The following table presents calculated values of the gap between filled and empty levels and substitution energy for 12 point defects in crystals that contain fluorine. The calculations were performed in VASP with PBE.

| crystal | crystal structure | defect | gap between filled and empty levels (eV) | substitution energy (eV) |
|---|---|---|---|---|
| InF3 | R-3c | Sn-doped, cell of 32 atoms | 0.0 | 1.1 |
| KMgF3 | cubic perovskite | Al-doped, cell of 35 atoms | 0.0 | 3.6 |
| ZnF2 | rutile | Al-doped, cell of 24 atoms | 0.0 | −2.4 |
| LiAgF2 | I-42d | Zn-doped, cell of 32 atoms | 0.0 | 2.3 |
| CaCuF4 | I4/mcm | S-doped, cell of 24 atoms | 0.0 | 4.7 |
| SnF2 | P4_12_12 | Li-doped, cell of 24 atoms | 0.0 | −0.3 |
| CaAlF5 | C2/c | Ge-doped, cell of 28 atoms | 0.2 | 6.4 |
| Sc2H3F3 | R32 | S-doped, cell of 32 atoms | 0.4 | 4.9 |
| KCaCO3F | P-6m2 | Na-doped, cell of 28 atoms | 4.3 | 0.4 |
| CsKF2 | P4/mmm | Tl-doped, cell of 32 atoms | 4.5 | 1.7 |
| RbF | rock salt | K-doped, cell of 32 atoms | 5.5 | −0.1 |
| CsHF2 | I4/mcm | Rb-doped, cell of 32 atoms | 6.5 | 0.1 |

The substitution energy does not appear to follow the gap between filled and empty levels in any consistent way across this set of crystals. The mean substitution energy is 3.8 eV for the 3 crystals that contain calcium and 1.2 eV for those that do not. The highest substitution energy in the table belongs to Ge-doped CaAlF5, at 6.4 eV, while the lowest is that of Al-doped ZnF2, at −2.4 eV. Each defect is taken to be neutral, and its energy is calculated for the exchange of atoms with the pure elements.